This table holds calculated Poisson's ratio, longitudinal speed of sound and transverse speed of sound for 12 crystals that contain aluminium. The method is PET-OMat-S, the program UPET.

```
crystal,Poisson's ratio,longitudinal speed of sound (km/s),transverse speed of sound (km/s)
AlGaIn2As2P2 (Pmm2),0.266,4.870,2.750
AlGaIn2Sb2As2 (Pmm2),0.269,4.035,2.269
AlGaIn2Sb3As (Pmm2),0.271,3.859,2.164
LiAlS2 (P3m1),0.282,5.838,3.216
Sc2AlRu (P4/mmm),0.283,5.891,3.240
LiAlGe (P4/nmm),0.285,4.543,2.491
GaAl3As4 (Pm-3m),0.301,5.115,2.729
Sc2AlBiO6 (R3),0.318,6.564,3.390
CrAl3Cd2S8 (R-3m),0.333,5.750,2.875
AlCu (NiAs type),0.346,5.341,2.590
TiAlAg6 (Pmm2),0.373,3.896,1.753
Zn4Al5Au (Cm),0.385,4.039,1.748
```

The longitudinal speed of sound is highest for Sc2AlBiO6 and lowest for AlGaIn2Sb3As, at 6.564 km/s and 3.859 km/s. Crystals with a higher transverse speed of sound mostly have a higher longitudinal speed of sound as well. Compare AlGaIn2As2P2 with AlCu: transverse speed of sound 2.750 km/s against 2.590 km/s, longitudinal speed of sound 4.870 km/s against 5.341 km/s. The transverse speed of sound of AlGaIn2As2P2 is higher, and still its longitudinal speed of sound is lower. AlGaIn2Sb3As is a further exception: its transverse speed of sound is higher than that of Zn4Al5Au (2.164 km/s against 1.748 km/s), yet its longitudinal speed of sound is lower (3.859 km/s against 4.039 km/s). Averaged over the 3 crystals that contain indium, the longitudinal speed of sound is 4.255 km/s, against 5.220 km/s for the others.